The table below lists the minimum direct gaps of 11 crystals of space group R3 that contain oxygen, as calculated with SCAN in VASP. All structures used here were previously relaxed with PBEsol. While the other quantities are calculated, the mean atomic mass is fixed by the chemical formula.

| crystal | mean atomic mass (u) | minimum direct gap (eV) |
|---|---|---|
| GaIn3O6 | 51.0 | 2.1 |
| BaFe2SnO6 | 46.4 | 1.4 |
| InNi2SbO6 | 45.0 | 1.2 |
| AlFe2BiO6 | 44.4 | 1.4 |
| BaZrFe2O6 | 43.6 | 1.8 |
| Na2HfMoO6 | 41.6 | 2.2 |
| ScAlIn2O6 | 39.8 | 3.1 |
| Li2TaNbO6 | 38.4 | 4.5 |
| ScAlGaInO6 | 35.2 | 3.7 |
| Na2ZrMoO6 | 32.9 | 2.4 |
| Mg2SiGeO6 | 24.5 | 5.4 |

For most pairs of crystals in the table, the one with the larger minimum direct gap has the lower mean atomic mass. An exception is GaIn3O6 compared with AlFe2BiO6: its minimum direct gap is larger, 2.1 eV against 1.4 eV, yet its mean atomic mass, 51.0 u, is higher than the 44.4 u of AlFe2BiO6.

With 5.4 eV, Mg2SiGeO6 shows the largest minimum direct gap of the set, while InNi2SbO6, with 1.2 eV, shows the smallest. Of the crystals listed, 3 contain iron. Their minimum direct gap averages 1.5 eV, while the remaining crystals average 3.1 eV.